Below are the calculated surface energy, density of states near the Fermi level and work function of 11 films that contain cobalt. All values come from PBEsol calculations in GPAW 26.7.0.

| crystal | crystal structure | film | surface energy (J/m²) | DOS within 0.2 eV of the Fermi level (states/eV per atom) | work function (eV) |
|---|---|---|---|---|---|
| CoSe(10-10) | NiAs type | 12.3 Å | 0.7 | 0.853 | 4.91 |
| CaCoAgAs2(100) | I-4m2 | 4.1 Å | 0.7 | 0.609 | 4.64 |
| CoNiSi4(100) | Pmmn | 7.5 Å | 1.8 | 0.410 | 5.06 |
| ZrGaCo2(110) | Heusler | 4.2 Å | 1.8 | 0.678 | 3.95 |
| Zr2InCo2(100) | P4/mbm | 10.6 Å | 2.0 | 0.792 | 3.63 |
| AlGaCo2(110) | P4/mmm | 6.0 Å | 2.1 | 0.893 | 4.92 |
| ScCoSi(010) | Pnma | 7.9 Å | 2.3 | 0.897 | 4.20 |
| Co3Cu2(001) | C2/m | 7.9 Å | 2.4 | 1.039 | 4.51 |
| Fe3Co(010) | Immm | 4.0 Å | 2.7 | 1.045 | 4.86 |
| TiCoSi(10-10) | P-62m | 20.6 Å | 3.1 | 0.843 | 3.98 |
| CoMo2(101) | I4/mcm | 9.2 Å | 3.3 | 1.245 | 4.63 |

Crystals with a higher surface energy mostly have a higher density of states near the Fermi level as well. TiCoSi(10-10) does not follow this tendency: its surface energy is higher than that of ScCoSi(010) (3.1 J/m² compared with 2.3 J/m²), yet its density of states near the Fermi level is lower (0.843 states/eV per atom compared with 0.897 states/eV per atom).